# Computed longitudinal speed of sound and formation energy of crystals of space group R3 that contain oxygen

Calculated values (SevenNet-l3i5, SevenNet) of the longitudinal speed of sound and formation energy are listed for 13 crystals of space group R3 that contain oxygen.

| crystal | longitudinal speed of sound (km/s) | formation energy (eV/atom) |
|---|---|---|
| ScAl3O6 | 9.6 | −3.0997 |
| Al3GaO6 | 9.2 | −2.7129 |
| YScAl2O6 | 8.1 | −3.1463 |
| Y3Al4GaO12 | 7.4 | −3.0158 |
| Y2ScAlO6 | 7.3 | −3.3150 |
| LaLuAl2O6 | 6.4 | −3.2954 |
| Zr3HfZn4O12 | 6.0 | −2.5304 |
| LuGa3O6 | 5.9 | −2.2505 |
| ScHfTiCuO6 | 5.8 | −2.8161 |
| MgZn3Cd2O6 | 5.3 | −1.4650 |
| MgHgGeSnO6 | 5.2 | −1.5446 |
| LiTaNbAgO6 | 4.5 | −2.2148 |
| PbSb2O6 | 3.0 | −1.1771 |

Longitudinal speed of sound and formation energy mostly run opposite: a higher longitudinal speed of sound usually means a lower formation energy. Al3GaO6 and LaLuAl2O6 go against this. Al3GaO6 has the higher longitudinal speed of sound (9.2 km/s against 6.4 km/s), yet its formation energy is higher: −2.7129 eV/atom against −3.2954 eV/atom.

A further counterexample is ScAl3O6 compared with Y2ScAlO6. Its longitudinal speed of sound is higher (9.6 km/s against 7.3 km/s), and its formation energy is nevertheless higher (−3.0997 eV/atom against −3.3150 eV/atom). For the 6 crystals that contain aluminium, the formation energy averages −3.0975 eV/atom. For the remaining crystals it averages −1.9998 eV/atom.